## Table of maximum atomic spin moment, gap between filled and empty levels and maximum shift of a host atom: chlorine vacancies

The maximum atomic spin moment, gap between filled and empty levels and maximum shift of a host atom of 13 chlorine vacancies were computed with GPAW, using PBEsol, and are shown in the following table.

| crystal | crystal structure | defect | max. spin moment of an atom (μB) | gap between filled and empty levels (eV) | max. shift of a host atom (Å) |
|---|---|---|---|---|---|
| LiCl | rock salt | Cl vacancy, cell of 31 atoms | 0.015 | 1.062 | 0.028 |
| NaLiCl2 | P4/mmm | Cl vacancy (next to 4 Li and 2 Na), cell of 31 atoms | 0.021 | 0.628 | 0.332 |
| CrClO | – | Cl vacancy, sheet, cell of 23 atoms | 2.981 | 0.606 | 0.091 |
| BaHCl | P4/nmm | Cl vacancy, cell of 23 atoms | 0.015 | 0.509 | 0.024 |
| Li6MgCl8 | Fm-3m | Cl vacancy (5-fold site), cell of 29 atoms | 0.058 | 0.475 | 0.154 |
| Li6BrCl5 | P2/m | Cl vacancy (site 2 of 3), cell of 23 atoms | 0.017 | 0.339 | 0.030 |
| NaCl | rock salt | Cl vacancy, cell of 31 atoms | 0.014 | 0.336 | 0.004 |
| Ca2AsCl | P3m1 | Cl vacancy, +1.5% biaxial strain in the (0001) plane, cell of 35 atoms | 0.019 | 0.268 | 0.073 |
| Cs6BrCl5 | Cmmm | Cl vacancy (site 1 of 3), cell of 23 atoms | 0.006 | 0.103 | 0.028 |
| Na5BrCl4 | R-3m | Cl vacancy (site 1 of 2), cell of 29 atoms | 0.015 | 0.095 | 0.004 |
| Na3Li3I2Cl4 | P2/m | Cl vacancy (site 2 of 2), cell of 23 atoms | 0.027 | 0.052 | 0.181 |
| Li6ZnCl8 | Fm-3m | Cl vacancy (6-fold site), cell of 29 atoms | 0.015 | 0.019 | 0.020 |
| Na2MnCl4 | Pbam | Cl vacancy (5-fold site), cell of 27 atoms | 4.171 | 0.000 | 0.272 |

The 5 crystals that contain sodium have a mean maximum shift of a host atom of 0.159 Å. For the others, the mean is 0.056 Å. If one sorts the crystals by maximum shift of a host atom, the maximum atomic spin moment mostly increases along with it: a larger maximum shift of a host atom tends to come with a larger maximum atomic spin moment. Compare the Cl vacancy in Cs6BrCl5 with the Cl vacancy in Na5BrCl4. The maximum shift of a host atom of the Cl vacancy in Cs6BrCl5 is larger (0.028 Å against 0.004 Å), while its maximum atomic spin moment is smaller (0.006 μB against 0.015 μB), contrary to the tendency. We also find the tendency broken for the Cl vacancy in NaLiCl2 relative to the Cl vacancy in CrClO. Even though the maximum shift of a host atom of the Cl vacancy in NaLiCl2 is larger (0.332 Å, against 0.091 Å for the Cl vacancy in CrClO), the computed maximum atomic spin moment of the Cl vacancy in NaLiCl2, 0.021 μB, is smaller than the 2.981 μB obtained for the Cl vacancy in CrClO.